### Crystals of space group Fdd2 that contain phosphorus: formation energy and band gap

For 10 crystals of space group Fdd2 that contain phosphorus, we calculated formation energy and band gap with r2SCAN, using GPAW. The results are given in the following table.

```
crystal  formation energy (eV/atom)  band gap (eV)
Ba3P4                       -1.1558          0.684
TiP2S6                      -0.7217          1.648
P2O5                        -2.0193          6.588
Sr3P4                       -1.1494          1.116
P2Se5                        0.0644          0.849
Ca3P4                       -1.1289          1.100
TaNb2P3                     -1.0887          0.000
Nb3AsP2                     -0.9997          0.000
HfP2S6                      -0.8227          2.696
ZrP2S6                      -0.8244          2.394
```

No clear connection between the formation energy and the band gap can be seen in these data. For Ca3P4 1.100 eV, Sr3P4 1.116 eV, Ba3P4 0.684 eV, where a single element is exchanged for heavier members of its group, the band gap shows no steady trend.